**Density, mean nearest-neighbour distance and maximum atomic spin moment of crystals of space group R3**

For 14 crystals of space group R3, the density, mean nearest-neighbour distance and maximum atomic spin moment were calculated with PBE, using GPAW, and the results are collected in the following table.

| crystal | density (g/cm³) | mean nearest-neighbour distance (Å) | max. spin moment of an atom (μB) |
|---|---|---|---|
| Al3Co4Si | 6.0 | 2.35 | 0.45 |
| YTi3O6 | 4.7 | 2.03 | 0.80 |
| HfNi2SnO6 | 7.4 | 2.06 | 1.61 |
| V3CrO6 | 5.0 | 1.98 | 2.37 |
| CoNi2TeO6 | 6.2 | 2.01 | 2.46 |
| Co3PO4F3 | 3.3 | 1.77 | 2.58 |
| YCr2BiO6 | 6.5 | 2.08 | 2.71 |
| SrScMnFeO6 | 4.9 | 2.02 | 3.79 |
| SrMnFeBiO6 | 6.9 | 2.05 | 3.81 |
| Zr2FeCuO6 | 5.5 | 2.04 | 3.88 |
| ScFeBi2O6 | 7.5 | 2.07 | 3.92 |
| ScMn2BiO6 | 6.4 | 2.05 | 3.97 |
| AlFeBiAsO6 | 6.0 | 1.90 | 3.99 |
| ZrTiMn2O6 | 4.9 | 2.00 | 4.32 |

- Within this set of crystals, the mean nearest-neighbour distance does not appear to depend on the maximum atomic spin moment in any systematic way.
- At the extremes of the table are ZrTiMn2O6, whose maximum atomic spin moment of 4.32 μB is the largest maximum atomic spin moment listed, and Al3Co4Si, whose maximum atomic spin moment of 0.45 μB is the smallest maximum atomic spin moment.
- A mean maximum atomic spin moment of 3.88 μB is found for the 5 crystals that contain iron, as against 2.36 μB for the rest of the table.